This step of the workflow collects the density of states near the Fermi level and substitution energy of 12 iron-doped crystals, each calculated with PBE using VASP.

```
crystal	crystal structure	defect	DOS within 0.4 eV of the Fermi level (states/eV per atom)	substitution energy (eV)
TiIrO4	Cmmm	Fe-doped, cell of 24 atoms	0.44	-1.26
NiPdPt2Si4	Pm	Fe-doped, cell of 32 atoms	0.28	-0.09
Mn3Ga	Fm-3m	Fe-doped, cell of 32 atoms	1.22	0.04
W2B	I4/mcm	Fe-doped, −2% biaxial strain in the (001) plane, cell of 24 atoms	0.54	0.14
LaNiBN	P4/nmm	Fe-doped, cell of 32 atoms	0.39	0.16
Mn2AlB2	Cmmm	Fe-doped, cell of 25 atoms	0.55	0.23
Co2NiSiGe	P-6m2	Fe-doped, +1.5% biaxial strain in the (0001) plane, cell of 30 atoms	0.93	0.33
Co3NiSi8	I4/mmm	Fe-doped, cell of 48 atoms	0.33	0.47
Co3Ni2Si10	Immm	Fe-doped, cell of 30 atoms	0.26	0.49
Cr2CuSe4	spinel	Fe-doped, cell of 28 atoms	0.41	0.57
VPt3	Cu3Au type	Fe-doped, cell of 32 atoms	1.10	0.85
LuCu5	F-43m	Fe-doped, cell of 24 atoms	0.66	1.11
```

Looking at the substitution energy column, Fe-doped LuCu5 comes out on top with 1.11 eV and Fe-doped TiIrO4 at the bottom with -1.26 eV. There is no clear connection here between the density of states near the Fermi level and the substitution energy. Each defect is treated as neutral, and its energy is taken with the pure elements as the source and destination of the exchanged atoms.